Calculated values of minimum direct gap, effective electron mass, effective hole mass and electron affinity follow for 10 sheets that contain selenium. Method: r2SCAN. Program: VASP. Relaxation of the structures was done first, with PBE+D3(BJ).

| crystal | form | minimum direct gap (eV) | electron mass (mₑ) | hole mass (mₑ) | electron affinity (eV) |
|---|---|---|---|---|---|
| As2Se3 | 3 layers | 1.388 | 0.73 | 0.4 | 3.994 |
| WMoSe4 | 2 layers | 1.453 | 0.67 | 1.2 | 3.911 |
| MoSe2 | single layer | 1.663 | 0.56 | 0.6 | 3.834 |
| Zr2Hf2Se3S5 | single layer | 1.012 | 0.40 | 0.2 | 5.256 |
| ZrSe2 | 3 layers | 1.336 | 0.38 | 0.2 | 5.296 |
| SnSe2 | 4 layers | 1.163 | 0.33 | 1.1 | 5.315 |
| GeSn2Se6 | 2 layers | 0.809 | 0.30 | 0.3 | 5.500 |
| MgIn2Se4 | single layer | 1.279 | 0.19 | 1.2 | 4.328 |
| Bi2Sb4Te6Se3 | single layer | 1.209 | 0.12 | 0.5 | 4.231 |
| BiSb3Te2Se4 | 2 layers | 0.698 | 0.11 | 1.4 | 4.644 |

- The smallest electron affinity is that of MoSe2, 3.834 eV. The largest is that of GeSn2Se6, 5.500 eV.
- A larger minimum direct gap tends to go with a smaller electron affinity, though not in every case.
- Not every pair follows the tendency. SnSe2 has a larger minimum direct gap than BiSb3Te2Se4 (1.163 eV and 0.698 eV), but its electron affinity is larger (5.315 eV and 4.644 eV).